We ran DD-RSH-CAM calculations in the unnamed plane-wave code on 16 point defects in crystals that contain oxygen, and the table shows the resulting maximum gap near the Fermi level and maximum atomic spin moment. Before these calculations, all structures were relaxed with r2SCAN.

| crystal | crystal structure | defect | max. gap near the Fermi level (eV) | max. spin moment of an atom (μB) |
|---|---|---|---|---|
| Bi2SeO2 | I4/mmm | 3.85% Ru | 1.27 | 3.555 |
| HfNb3O6 | R-3 | Ta-doped, cell of 40 atoms | 1.27 | 0.071 |
| GeO2 | rutile | Li-doped, cell of 24 atoms | 1.78 | 0.628 |
| Sr3V2O8 | R-3m | 8.33% In | 2.65 | 0.302 |
| TiO2 | I4_1/amd | 12.5% H | 3.01 | 0.359 |
| Cd2SnO4 | Pbam | Ag-doped, cell of 28 atoms | 3.16 | 0.543 |
| BaO2 | I4/mmm | B-doped, cell of 24 atoms | 3.32 | 0.081 |
| KNbO3 | Amm2 | Ru-doped, cell of 40 atoms | 3.49 | 1.798 |
| MgTa2O6 | P4_2/mnm | Ru-doped, cell of 36 atoms | 3.82 | 2.038 |
| YGaO3 | P6_3cm | Zn-doped, cell of 30 atoms | 3.87 | 0.255 |
| Ni2SiO4 | spinel | Nb-doped, cell of 28 atoms | 4.00 | 1.838 |
| Sr2NbAlO6 | Fm-3m | Zn-doped, cell of 40 atoms | 4.26 | 0.169 |
| SrSiO3 | C2/c | Ga-doped, cell of 30 atoms | 4.32 | 0.792 |
| ScTaO4 | P2/c | Hf-doped, cell of 24 atoms | 5.26 | 0.448 |
| Y2Si2O7 | C2/m | Sr-doped, cell of 33 atoms | 5.88 | 0.371 |
| SiO2 | I-42d | Ga-doped, cell of 48 atoms | 7.73 | 0.218 |

Taken as a group, the 4 crystals that contain silicon have a mean maximum gap near the Fermi level of 5.48 eV, the others one of 3.10 eV. We could not find any clear connection between the maximum atomic spin moment and the maximum gap near the Fermi level in these crystals.